### A computational survey of distance to the site's neighbours and change in volume per atom in point defects in crystals that contain copper

Using SevenNet-0 within SevenNet 0.13.0, we calculated the distance to the site's neighbours and change in volume per atom of 15 point defects in crystals that contain copper. The results are collected in the table.

```
crystal     crystal structure                      defect  mean distance to neighbours (Å)  change in volume (%)
TiCu                     Amm2                    16.7% Zr                           2.8245                  3.75
AlCuSe2                 I-42d                      25% Ag                           2.6190                  3.46
Al4CuPt                  I422                    6.25% In                           3.0881                  1.97
MgBe8CdCu2              P-4m2  Au-doped, cell of 48 atoms                           2.6736                  1.21
Co2NiCu                  Pmm2                    12.5% Pt                           2.5571                  0.79
CaCuO2                 P4/mmm   F-doped, cell of 32 atoms                           2.0309                  0.72
Co9Cu5                   P3m1                    11.1% Fe                           2.5200                  0.70
AlIn3Cu4O8               P2/m                      25% Zn                           1.8998                  0.70
InCuSe2                 I-42d  Sn-doped, cell of 32 atoms                           2.7062                  0.48
Cu5AuSn6                P-3m1                    16.7% Sb                           2.8040                  0.34
Cu3Ag3N2                P-4m2  Cd-doped, cell of 32 atoms                           2.2715                  0.22
CuAu2Sn3                P-3m1                    5.56% Sb                           2.8145                  0.18
TaNbCo3Cu3              P-6m2                    16.7% Mn                           2.6011                 -0.14
CrCuSe2                   R3m                    14.3% Co                           2.3907                 -0.16
Al5CuWMo               P4/mmm  Mn-doped, cell of 32 atoms                           2.6998                 -0.48
```

The present results reveal no clear association between distance to the site's neighbours and change in volume per atom. The largest change in volume per atom in the table, 3.75 %, belongs to TiCu with 16.7% Zr, and the smallest, -0.48 %, to Mn-doped Al5CuWMo. The comparison of TiCu with 16.7% Zr with Cu5AuSn6 with 16.7% Sb is instructive: the distance to the site's neighbours is practically equal (2.8245 Å versus 2.8040 Å), while the change in volume per atom differs clearly (3.75 % versus 0.34 %).